Crystals with the wurtzite structure: calculated c-axis thermal expansion coefficient at 300 K, shear modulus and lattice parameter c

For 13 crystals with the wurtzite structure, the c-axis thermal expansion coefficient at 300 K, shear modulus and lattice parameter c given in the table were obtained from PET-OMAD-S calculations performed with UPET 0.3.1.

| crystal | c-axis thermal expansion coefficient at 300 K (×10⁻⁶/K) | shear modulus (GPa) | c (Å) |
|---|---|---|---|
| InSb | 3 | 19 | 7.569 |
| AlSb | 0 | 27 | 7.139 |
| GaSb | 7 | 26 | 7.098 |
| ZnTe | 11 | 23 | 7.061 |
| AlAs | 0 | 35 | 6.587 |
| BeTe | 5 | 41 | 6.531 |
| CuBr | −2 | 10 | 6.498 |
| SnC | 6 | 77 | 5.818 |
| BAs | 1 | 106 | 5.581 |
| BP | 5 | 138 | 5.279 |
| GaN | 5 | 102 | 5.187 |
| SiC | 4 | 186 | 5.050 |
| BN | 2 | 361 | 4.201 |

The highest shear modulus in the table is found for BN, at 361 GPa, and the lowest for CuBr, at 10 GPa. The shear modulus tends to decrease as the lattice parameter c increases, so that crystals whose lattice parameter c is larger mostly show a lower shear modulus. This trend does not hold for every pair, however. Of AlSb and CuBr, AlSb has the larger lattice parameter c (7.139 Å against 6.498 Å), yet its shear modulus (27 GPa) is higher than that of CuBr (10 GPa). For the 3 crystals that contain boron, the mean shear modulus amounts to 202 GPa, whereas the other crystals have a mean of 55 GPa. The series AlSb 27 GPa, GaSb 26 GPa, InSb 19 GPa shows a shear modulus that decreases with every step down the group of the changing element.